Table of energy above the bulk and minimum direct gap for single layers that contain selenium

Below are energy above the bulk and minimum direct gap for 12 single layers that contain selenium. Every value comes from rVV10 calculations done in Quantum ESPRESSO.

<table>
<tr><th>crystal</th><th>energy above the bulk (J/m²)</th><th>minimum direct gap (eV)</th></tr>
<tr><td>PtGeSe2S2</td><td>0.4</td><td>1.267</td></tr>
<tr><td>Pt4SeS3O4</td><td>0.9</td><td>1.113</td></tr>
<tr><td>GeSe</td><td>0.5</td><td>1.224</td></tr>
<tr><td>SnSb2Te2Se2</td><td>0.5</td><td>0.472</td></tr>
<tr><td>Sc2TeSe2</td><td>0.3</td><td>1.319</td></tr>
<tr><td>WTeSe</td><td>0.5</td><td>1.299</td></tr>
<tr><td>Ge2SeS</td><td>0.5</td><td>1.441</td></tr>
<tr><td>MoSe2</td><td>0.5</td><td>1.395</td></tr>
<tr><td>GeSb2Te2Se2</td><td>0.6</td><td>0.486</td></tr>
<tr><td>PbAs2Te2Se2</td><td>0.4</td><td>0.951</td></tr>
<tr><td>Cd2AsPSe6</td><td>0.4</td><td>1.048</td></tr>
<tr><td>WSe2</td><td>0.5</td><td>1.506</td></tr>
</table>

Of all entries, WSe2 comes out with the largest minimum direct gap (1.506 eV) and SnSb2Te2Se2 with the smallest minimum direct gap (0.472 eV). Knowing the minimum direct gap of a crystal here says little about its energy above the bulk. The 5 crystals that contain tellurium have a mean minimum direct gap of 0.905 eV, against 1.285 eV for the rest.